In this section we compare 7 crystals that contain lanthanum. With vdW-DF-C09 in SIESTA 5.4.2, we calculate their shear modulus, mean nearest-neighbour distance and elastic constant C12, which the table lists.

| crystal | structure | shear modulus (GPa) | mean nearest-neighbour distance (Å) | C12 (GPa) |
|---|---|---|---|---|
| La2O3 | P-3m1 | 52 | 2.4257 | 131 |
| LaScO3 | P-6m2 | 35 | 2.2152 | 106 |
| LaZn | CsCl type | 29 | 3.1853 | 55 |
| LaAu | CsCl type | 18 | 3.1894 | 75 |
| LaAg | CsCl type | 13 | 3.2207 | 64 |
| LaCu | CsCl type | 13 | 3.0755 | 50 |
| LiLa | CsCl type | 13 | 3.2996 | 23 |

The largest mean nearest-neighbour distance we find is that of LiLa, 3.2996 Å, and the smallest mean nearest-neighbour distance is that of LaScO3, 2.2152 Å. As a rule, the table shows a smaller mean nearest-neighbour distance for crystals whose shear modulus is higher. The trend breaks for LaAu and LaCu. Although the shear modulus of LaAu is higher (18 GPa, compared with 13 GPa for LaCu), the mean nearest-neighbour distance of LaAu is larger (3.1894 Å, compared with 3.0755 Å). Along LaCu 3.0755 Å, LaAg 3.2207 Å, LaAu 3.1894 Å, where each step swaps one element for the next member of its group, the mean nearest-neighbour distance shows no consistent trend.